The table lists the densities of states at the Fermi level of 7 crystals that contain molybdenum, calculated with PBEsol in Quantum ESPRESSO. Relaxation of the crystal structures was done first, with PBE. Mean atomic masses come from the chemical formulas, not from the calculations.

\begin{tabular}{lrr}
\hline
crystal & mean atomic mass (u) & DOS at the Fermi level (states/eV per atom) \\
\hline
TaW2MoCN3 (P3m1) & 87.3 & 0.311 \\
TaCr2MoCN3 (P3m1) & 54.4 & 0.379 \\
TaV2MoCN3 (P3m1) & 54.1 & 0.280 \\
Ti2TaMoCN3 (P3m1) & 53.3 & 0.673 \\
Rb2MoCl6 (Fm-3m) & 53.3 & 0.933 \\
WMoO6 (P4/mmm) & 47.0 & 0.059 \\
TiAl6Mo (P4/mmm) & 38.2 & 0.345 \\
\hline
\end{tabular}

Across these crystals, the mean atomic mass gives no clear guide to the density of states at the Fermi level. At 0.933 states/eV per atom, the density of states at the Fermi level of Rb2MoCl6 is the highest in the table. That of WMoO6, at 0.059 states/eV per atom, is the lowest. The mean atomic mass hardly separates TaV2MoCN3 from Rb2MoCl6 (54.1 u against 53.3 u), while the density of states at the Fermi level does (0.280 states/eV per atom against 0.933 states/eV per atom).